**A look at band gaps across crystals that contain selenium**

We calculated band gaps for 10 crystals that contain selenium with AM05, using ABINIT, and put the results in the table below. The structures themselves were relaxed beforehand with PBEsol. The mean atomic mass follows directly from the chemical formula, so no calculation was needed for it.

```
crystal	mean atomic mass (u)	band gap (eV)
Sc2ZrAs2Se2 (Pmmm)	70	0.00
HgSe (wurtzite)	140	0.00
ZnSe (wurtzite)	72	1.37
Zn2SeS (P3m1)	60	1.50
MgZn2CdSe2S2 (Cm)	61	1.66
MgSe (rock salt)	52	1.80
CaSe (rock salt)	60	1.91
Mg2SeS (P4/mmm)	40	2.15
BeSe (zinc blende)	44	2.54
MgSe (wurtzite)	52	2.67
```

Take the 4 crystals that contain magnesium: mean band gap 2.07 eV. The others: mean band gap 1.22 eV. Crystals with a higher mean atomic mass mostly have a smaller band gap. MgSe (wurtzite) and Mg2SeS don't follow the trend. The mean atomic mass of MgSe (wurtzite) is 52 u, that of Mg2SeS 40 u, yet MgSe (wurtzite) has the larger band gap: 2.67 eV against 2.15 eV.